Values of Fermi velocity, density of states near the Fermi level and mean nearest-neighbour distance for 9 crystals of two elements are given below. They were calculated with Quantum ESPRESSO 7.5 at the AM05 level. Unlike the other columns, the mean atomic mass follows directly from the formula.

| crystal | structure | mean Fermi velocity (×10⁵ m/s) | mean atomic mass (u) | DOS within 0.2 eV of the Fermi level (states/eV per atom) | mean nearest-neighbour distance (Å) |
|---|---|---|---|---|---|
| PrO2 | fluorite | 1.87 | 57.64 | 1.75 | 2.4511 |
| NiPt | R-3m | 3.33 | 126.89 | 1.50 | 2.5985 |
| NiO | zinc blende | 2.68 | 37.35 | 0.90 | 1.9090 |
| Hf2C | CdI2 type | 3.30 | 123.00 | 0.65 | 2.2568 |
| ScSe | rock salt | 6.75 | 61.96 | 0.59 | 2.6988 |
| ScS | rock salt | 7.58 | 38.51 | 0.50 | 2.5735 |
| HgO | rock salt | 3.27 | 108.29 | 0.39 | 2.4274 |
| LiAg | CsCl type | 10.17 | 57.41 | 0.29 | 2.6972 |
| ScSb | rock salt | 6.86 | 83.36 | 0.19 | 2.9016 |

Where the Fermi velocity is higher, the density of states near the Fermi level is mostly lower. An exception: NiPt has a higher Fermi velocity than HgO (3.33 ×10⁵ m/s against 3.27 ×10⁵ m/s), yet its density of states near the Fermi level of 1.50 states/eV per atom is higher than the 0.39 states/eV per atom of HgO. The highest Fermi velocity is found for LiAg, with 10.17 ×10⁵ m/s. The lowest is found for PrO2, with 1.87 ×10⁵ m/s.